For 6 crystals of two elements we computed the c-axis product of resistivity and mean free path and density of states near the Fermi level with PBEsol in the unnamed plane-wave code, and the results are collected in the table.

| crystal | c-axis product of resistivity and mean free path (×10⁻¹⁶ Ω m²) | DOS within 0.2 eV of the Fermi level (states/eV per atom) |
|---|---|---|
| KAu2 (P6/mmm) | 97.8 | 0.21 |
| SrAl4 (I4/mmm) | 42.4 | 0.26 |
| ZrTe (NiAs type) | 32.1 | 0.36 |
| Ag3Au (I4/mmm) | 8.9 | 0.27 |
| Ti2N (CdI2 type) | 6.8 | 1.08 |
| NbC (NiAs type) | 5.0 | 0.48 |

Among these crystals, KAu2 has the lowest density of states near the Fermi level, 0.21 states/eV per atom, while Ti2N has the highest density of states near the Fermi level, 1.08 states/eV per atom. If you compare two crystals from the table, the one with the higher density of states near the Fermi level usually has the smaller c-axis product of resistivity and mean free path. Compare ZrTe with Ag3Au. Although ZrTe has a higher density of states near the Fermi level (0.36 states/eV per atom versus 0.27 states/eV per atom), its c-axis product of resistivity and mean free path is larger (32.1 ×10⁻¹⁶ Ω m² versus 8.9 ×10⁻¹⁶ Ω m²).